A table of maximum zone-centre phonon frequency without LO shift, minimum optical phonon frequency and elastic constant C44 for crystals that contain bismuth

The table below gives the maximum zone-centre phonon frequency without LO shift, minimum optical phonon frequency and elastic constant C44 for 9 crystals that contain bismuth. All numbers come from PBE+D3(BJ) calculations run in the unnamed plane-wave code.

| crystal | structure | max. phonon at Γ, no LO shift (cm⁻¹) | min. optical phonon at Γ (cm⁻¹) | C44 (GPa) |
|---|---|---|---|---|
| BiSbS3 | R3m | 274.0 | 49.1 | 23.74 |
| BiSbSe3 | R3m | 193.4 | 48.6 | 29.93 |
| BiSbTe2S | R3m | 202.6 | 47.2 | 34.20 |
| BiSbTe3 | R3m | 158.3 | 46.5 | 36.47 |
| Bi3SbS6 | R-3m | 270.0 | 45.6 | 23.02 |
| PdBi2 | I4/mmm | 107.8 | 44.2 | 22.93 |
| LaBiI2O2 | P4mm | 436.0 | 37.7 | 14.00 |
| LaBiTe2O | P4/nmm | 406.8 | 18.9 | 6.90 |
| Cd2BiCl | R3m | 153.9 | 10.2 | 2.60 |

Of all crystals in the table, BiSbTe3 has the highest elastic constant C44, at 36.47 GPa. Cd2BiCl has the lowest elastic constant C44, at 2.60 GPa. Most crystals with a higher minimum optical phonon frequency also show a higher elastic constant C44. This does not have to hold for every pair. One exception can be seen when BiSbS3 is compared with BiSbTe3. BiSbS3 has the higher minimum optical phonon frequency, 49.1 cm⁻¹ against 46.5 cm⁻¹. But its elastic constant C44 is lower, 23.74 GPa against 36.47 GPa.

These results do not prove that the crystals can be made. Some of the crystals exist only on paper.